This table lists the effective hole mass, effective electron mass and band gap of 6 crystals of space group Pm that contain nitrogen. The values were calculated with PBEsol in Quantum ESPRESSO. We should note a known trend. PBEsol usually gives band gaps that are smaller than measured.

```
crystal      hole mass (mₑ)  electron mass (mₑ)  band gap (eV)
AlGa4In3N8            0.332                 0.1           0.76
ZnAl2SnN4             0.493                 0.2           0.79
YAl2Ga4InN8           0.836                 0.2           1.45
Al6GaInN8             0.878                 0.3           2.43
YSc4Al2InN8           0.513                 0.3           0.70
AlGaB4N6              0.804                 0.4           2.62
```

AlGaB4N6 has a band gap of 2.62 eV. This is the largest band gap in the table. YSc4Al2InN8 has the smallest band gap, at 0.70 eV. The columns for band gap and effective hole mass show a trend. The effective hole mass mostly increases as the band gap increases. The trend does not hold for AlGa4In3N8 and YSc4Al2InN8. AlGa4In3N8 has a band gap of 0.76 eV, while YSc4Al2InN8 has 0.70 eV. However, AlGa4In3N8 has an effective hole mass of 0.332 mₑ, which is smaller than the 0.513 mₑ of YSc4Al2InN8.